## Calculated density of states near the Fermi level and formation energy for crystals that contain silver

Using VASP with r2SCAN, we calculated the density of states near the Fermi level and formation energy for 7 crystals that contain silver. The table shows what came out. The mean atomic mass in the table is not a result of the calculations. It follows directly from the formula.

| crystal | structure | mean atomic mass (u) | DOS within 0.2 eV of the Fermi level (states/eV per atom) | formation energy (eV/atom) |
|---|---|---|---|---|
| BaAgF6 | R-3m | 44.9 | 0.7 | −2.243 |
| Cs2RbAgF6 | Fm-3m | 57.3 | 1.0 | −2.298 |
| Al2Ni2Cu3Ag3 | Pm | 68.6 | 0.5 | 0.101 |
| LiAg3 | I4/mmm | 82.6 | 0.3 | −0.127 |
| ZrAg | R-3m | 99.5 | 1.0 | 0.129 |
| Zr4AgAu | P4/mmm | 111.6 | 0.5 | −0.288 |
| HfAgSn | P-62m | 135.0 | 0.8 | −0.074 |

In this table the density of states near the Fermi level and the mean atomic mass are not related in any clear way.